### Table of mean nearest-neighbour distance, surface energy and net spin moment per atom for films with (100) faces

The table below lists the mean nearest-neighbour distance, surface energy and net spin moment per atom of 10 films with (100) faces, which we calculate with PBEsol in VASP 6.6.1.

<table>
<tr><th>crystal</th><th>crystal structure</th><th>film</th><th>mean nearest-neighbour distance (Å)</th><th>surface energy (J/m²)</th><th>net moment per atom (μB)</th></tr>
<tr><td>GaFe2N(100)</td><td>P2_1</td><td>4.1 Å</td><td>1.90</td><td>1.41</td><td>0.98</td></tr>
<tr><td>CrFe4(100)</td><td>C2/m</td><td>11.4 Å</td><td>2.36</td><td>3.02</td><td>1.70</td></tr>
<tr><td>Ni5Pd2(100)</td><td>C2/m</td><td>4.0 Å</td><td>2.40</td><td>2.41</td><td>0.63</td></tr>
<tr><td>CeBiS2O(100)</td><td>P4/nmm</td><td>4.0 Å</td><td>2.41</td><td>0.45</td><td>0.14</td></tr>
<tr><td>TiMnSi2(100)</td><td>Pmn2_1</td><td>3.8 Å</td><td>2.41</td><td>2.07</td><td>0.47</td></tr>
<tr><td>CoPd(100)</td><td>Pmmn</td><td>6.6 Å</td><td>2.43</td><td>2.13</td><td>1.14</td></tr>
<tr><td>Ni3Pd(100)</td><td>Pmmn</td><td>6.2 Å</td><td>2.48</td><td>1.98</td><td>0.61</td></tr>
<tr><td>CoCuAg2(100)</td><td>Ama2</td><td>4.3 Å</td><td>2.49</td><td>1.27</td><td>0.39</td></tr>
<tr><td>LaMnRuSi2(100)</td><td>I-4m2</td><td>8.1 Å</td><td>2.50</td><td>2.00</td><td>0.53</td></tr>
<tr><td>RbZrFeAs2(100)</td><td>I-4m2</td><td>8.4 Å</td><td>2.66</td><td>0.89</td><td>0.46</td></tr>
</table>

In most cases, a larger net spin moment per atom goes together with a higher surface energy. The tendency does not hold for GaFe2N(100) and TiMnSi2(100). With 0.98 μB against 0.47 μB, GaFe2N(100) has the larger net spin moment per atom, yet its surface energy (1.41 J/m²) is lower than that of TiMnSi2(100) (2.07 J/m²). For net spin moment per atom, the values run between 0.14 μB for CeBiS2O(100) and 1.70 μB for CrFe4(100). A mean net spin moment per atom of 1.05 μB holds for the 3 crystals that contain iron, against 0.56 μB for the remaining ones.